# The defect formation energy, density of states near the Fermi level and outward shift of the neighbours of point defects in crystals that contain aluminium

Calculations with r2SCAN in VASP 6.6.1 gave the defect formation energy, density of states near the Fermi level and outward shift of the neighbours of 6 point defects in crystals that contain aluminium. The table below shows the results.

| crystal | crystal structure | defect | defect formation energy (eV) | DOS within 0.4 eV of the Fermi level (states/eV per atom) | mean outward shift of neighbours (Å) |
|---|---|---|---|---|---|
| Al3InC3 | P-6m2 | Al-on-In antisite, cell of 28 atoms | -0.75 | 0.17 | -0.21 |
| Al2Ga2SbN3 | Pm | Sb-on-Ga antisite (next to 1 N), cell of 32 atoms | 1.07 | 0.10 | -0.09 |
| Al3NiRh2 | P-3m1 | Ni-on-Rh antisite, cell of 36 atoms | 0.86 | 0.50 | -0.05 |
| MgAl2 | I4/mmm | Al-on-Mg antisite, cell of 27 atoms | -0.07 | 0.38 | -0.03 |
| MgAl2Cu | Cmcm | Al vacancy, cell of 31 atoms | 1.74 | 0.29 | -0.03 |
| TiAl2 | I4_1/amd | Al vacancy (next to 6 Al and 6 Ti), cell of 23 atoms | 1.77 | 0.47 | -0.02 |

Among these crystals, the outward shift of the neighbours is largest for the Al vacancy in TiAl2 and smallest for the Al-on-In antisite in Al3InC3. The values are -0.02 Å and -0.21 Å. The outward shift of the neighbours and the defect formation energy tend to rise together. A larger outward shift of the neighbours usually goes with a higher defect formation energy. The tendency does not hold for the Al-on-Mg antisite in MgAl2 and the Sb-on-Ga antisite in Al2Ga2SbN3. The outward shift of the neighbours of the Al-on-Mg antisite in MgAl2 is larger: -0.03 Å against -0.09 Å. But its defect formation energy is lower: -0.07 eV against 1.07 eV.

All defects here are neutral, and their energies refer to atoms exchanged with the pure elements.